**Densities of states near the Fermi level of crystals of space group Cmcm from calculation**

Calculations with LAK in VASP 6.6.1 supplied the densities of states near the Fermi level shown here for 9 crystals of space group Cmcm. All crystal structures had been relaxed with PBEsol before these calculations. Values of mean atomic mass follow from the formula alone.

| crystal | mean atomic mass (u) | DOS within 0.2 eV of the Fermi level (states/eV per atom) |
|---|---|---|
| SrPb | 147.4 | 0.40 |
| TiSi2 | 34.7 | 0.24 |
| YRe2SiC | 100.3 | 0.39 |
| Ni3SiGe | 55.4 | 0.40 |
| Al2Ni | 37.6 | 0.38 |
| CaMoO3 | 36.8 | 0.42 |
| SrSi | 57.9 | 0.27 |
| CaSi | 34.1 | 0.34 |
| BaSi | 82.7 | 0.21 |

Among all entries, CaMoO3 shows the highest density of states near the Fermi level (0.42 states/eV per atom) and BaSi the lowest (0.21 states/eV per atom). No clear relation between mean atomic mass and density of states near the Fermi level appears in this table.